### Data set of strontium-doped crystals: substitution energy and change in volume per atom

The substitution energy and change in volume per atom listed here for 13 strontium-doped crystals are calculated values. We obtained them with PET-OMAD-S in UPET.

<table>
<tr><th>crystal</th><th>crystal structure</th><th>defect</th><th>substitution energy (eV)</th><th>change in volume (%)</th></tr>
<tr><td>Y2Sc2AlN5</td><td>R3m</td><td>Sr-doped, cell of 30 atoms</td><td>3.5</td><td>1.4</td></tr>
<tr><td>YB2C2</td><td>P4/mbm</td><td>Sr-doped, cell of 40 atoms</td><td>1.2</td><td>1.7</td></tr>
<tr><td>LuAl2</td><td>cubic Laves</td><td>Sr-doped, cell of 24 atoms</td><td>1.1</td><td>2.4</td></tr>
<tr><td>Y4As2S3</td><td>P-6m2</td><td>Sr-doped, cell of 27 atoms</td><td>0.8</td><td>1.6</td></tr>
<tr><td>YSb</td><td>rock salt</td><td>Sr-doped, cell of 32 atoms</td><td>0.8</td><td>1.4</td></tr>
<tr><td>CsRb3</td><td>Fm-3m</td><td>Sr-doped, cell of 32 atoms</td><td>0.4</td><td>-3.2</td></tr>
<tr><td>BaZnSO</td><td>Cmcm</td><td>Sr-doped, cell of 32 atoms</td><td>0.1</td><td>-1.2</td></tr>
<tr><td>BaTaO3</td><td>cubic perovskite</td><td>Sr-doped, cell of 40 atoms</td><td>0.1</td><td>-0.5</td></tr>
<tr><td>Ba5Ga5Sn</td><td>P-6m2</td><td>Sr-doped, cell of 33 atoms</td><td>0.0</td><td>-0.7</td></tr>
<tr><td>CaPd5</td><td>P6/mmm</td><td>Sr-doped, cell of 36 atoms</td><td>0.0</td><td>0.5</td></tr>
<tr><td>BaPtSi3</td><td>I4mm</td><td>Sr-doped, cell of 25 atoms</td><td>-0.2</td><td>-1.1</td></tr>
<tr><td>KHg2</td><td>Imma</td><td>Sr-doped, cell of 24 atoms</td><td>-0.7</td><td>-1.7</td></tr>
<tr><td>RbIn2Au4</td><td>I4/mcm</td><td>Sr-doped, cell of 28 atoms</td><td>-1.3</td><td>-1.1</td></tr>
</table>

Sr-doped LuAl2 has the largest change in volume per atom in the table, at 2.4 %. The smallest change in volume per atom belongs to Sr-doped CsRb3, at -3.2 %. Across the table, a higher substitution energy tends to go with a larger change in volume per atom. Compare Sr-doped CsRb3 with Sr-doped Ba5Ga5Sn. Although Sr-doped CsRb3 has the higher substitution energy (0.4 eV, against 0.0 eV), its change in volume per atom of -3.2 % is smaller than the -0.7 % of Sr-doped Ba5Ga5Sn. The 4 crystals that contain yttrium have a mean change in volume per atom of 1.5 %. The others have a mean of -0.7 %.

All defects are neutral, and their energies refer to atoms exchanged with the pure elements.